# Computed density of states near the Fermi level and Fermi velocity of crystals of space group Pmm2

Using GPAW at the WC level, we obtain the density of states near the Fermi level and Fermi velocity of 13 crystals of space group Pmm2, listed in the table. Before these calculations, we relax the crystal structures with PBEsol. The column for the mean atomic mass follows from each formula and needs no calculation.

| crystal | DOS within 0.2 eV of the Fermi level (states/eV per atom) | mean atomic mass (u) | mean Fermi velocity (×10⁵ m/s) |
|---|---|---|---|
| AlBAsN | 0.204 | 32 | 8.2 |
| InBSbP | 0.437 | 70 | 6.9 |
| Ta2SiGe | 0.362 | 116 | 6.9 |
| Ni2SiGe | 0.308 | 55 | 5.9 |
| AlGaAsN | 0.166 | 46 | 4.8 |
| VWN2 | 0.458 | 66 | 4.0 |
| Cu3Ir | 0.676 | 96 | 3.9 |
| PtRu3 | 1.078 | 125 | 3.9 |
| InFePN | 0.492 | 54 | 3.8 |
| CoNiSi2 | 0.385 | 43 | 3.8 |
| MgNbPBr | 0.633 | 57 | 3.5 |
| CoAg3 | 0.975 | 96 | 2.6 |
| MnFeCoNi | 1.188 | 57 | 2.3 |

- Crystals with a higher density of states near the Fermi level mostly have a lower Fermi velocity.
- A comparison of PtRu3 and MgNbPBr runs against this tendency. PtRu3 has the higher density of states near the Fermi level of the two (1.078 states/eV per atom against 0.633 states/eV per atom), while its Fermi velocity (3.9 ×10⁵ m/s) is higher than that of MgNbPBr (3.5 ×10⁵ m/s).
- For the 3 crystals that contain cobalt, the mean Fermi velocity is 2.9 ×10⁵ m/s, compared with 5.2 ×10⁵ m/s for the rest.